### Calculated Young's modulus, density and Debye temperature of crystals that contain oxygen

Below are 12 crystals that contain oxygen with their Young's modulus, density and Debye temperature, as calculated using SevenNet with SevenNet-0.

```
crystal      structure  Young's modulus (GPa)  density (g/cm³)  elastic Debye temperature (K)
SiGe2SnO8           P2                  265.5            5.949                          646.4
ZnAl2O4         spinel                  231.7            4.453                          697.2
KYHf2O6         P4/mmm                  212.7            7.021                          474.9
ZrTiPb2O6       P4/mmm                  194.3            7.813                          427.9
Al3InO6             Cm                  176.3            4.455                          584.2
GaIn2BiO6           R3                  130.2            7.543                          357.7
Li3AlGa2SO5         P1                  110.0            4.082                          490.8
ZrHfGe2O8           Cm                  109.1            5.641                          376.5
Mg3Zn2CdO6          Cm                  101.4            4.379                          416.4
Na2ZnGeO4       C222_1                   60.9            3.646                          345.1
NiCu5O8           R-3m                   60.1            5.830                          295.6
TaNbAg2O6           R3                   54.7            7.658                          229.3
```

The highest density in the table belongs to ZrTiPb2O6 (7.813 g/cm³), the lowest to Na2ZnGeO4 (3.646 g/cm³). No clear relation between Debye temperature and density shows up in this table.